The table covers 11 crystals of space group P2_1. Its columns give the shear modulus and maximum zone-centre phonon frequency without LO shift, computed with SevenNet-l3i5 in SevenNet.

| crystal | shear modulus (GPa) | max. phonon at Γ, no LO shift (cm⁻¹) |
|---|---|---|
| CoPdGe2 | 22.52 | 257.36 |
| Ga2FeCo | 27.07 | 270.74 |
| MnFeGe2 | 50.72 | 275.02 |
| NiRuGe2 | 37.92 | 279.71 |
| GaCo2As | 41.22 | 301.53 |
| CoIrSi2 | 54.16 | 365.16 |
| CoRuSi2 | 68.94 | 397.83 |
| CoIrSiGe | 45.56 | 414.71 |
| Ir2SiGe | 30.17 | 464.31 |
| LuNbO4 | 77.45 | 741.61 |
| SiGeP2O | 21.07 | 750.80 |

SiGeP2O has the highest maximum zone-centre phonon frequency without LO shift in the table, at 750.80 cm⁻¹. CoPdGe2 has the lowest maximum zone-centre phonon frequency without LO shift, at 257.36 cm⁻¹. There is no clear link between maximum zone-centre phonon frequency without LO shift and shear modulus in this table. LuNbO4 has a maximum zone-centre phonon frequency without LO shift of 741.61 cm⁻¹, and SiGeP2O one of 750.80 cm⁻¹. That is nearly the same. Yet the shear modulus is 77.45 GPa for LuNbO4 and 21.07 GPa for SiGeP2O. For the 6 crystals that contain cobalt, the maximum zone-centre phonon frequency without LO shift averages 334.56 cm⁻¹. For all the others it averages 502.29 cm⁻¹.